## Table of density, band gap and mean nearest-neighbour distance for crystals of space group Pnma

For 8 crystals of space group Pnma, the table gives the density, band gap and mean nearest-neighbour distance as calculated in GPAW at the PBE level.

| crystal | density (g/cm³) | band gap (eV) | mean nearest-neighbour distance (Å) |
|---|---|---|---|
| CoPdAs | 9.60 | 0.000 | 2.392 |
| CoWP | 12.37 | 0.000 | 2.256 |
| FeAs | 7.97 | 0.000 | 2.343 |
| BaZrS3 | 4.26 | 1.042 | 2.677 |
| KNaTe | 3.03 | 1.981 | 3.286 |
| Na2S | 1.99 | 2.164 | 2.793 |
| SrI2 | 4.21 | 3.827 | 3.357 |
| YF3 | 4.73 | 7.670 | 2.240 |

Compared pair by pair, the crystal whose density is higher usually has the smaller band gap. YF3 and KNaTe run counter to this tendency. The density of YF3 (4.73 g/cm³) exceeds that of KNaTe (3.03 g/cm³), whereas the band gap of YF3 (7.670 eV) is larger than that of KNaTe (1.981 eV).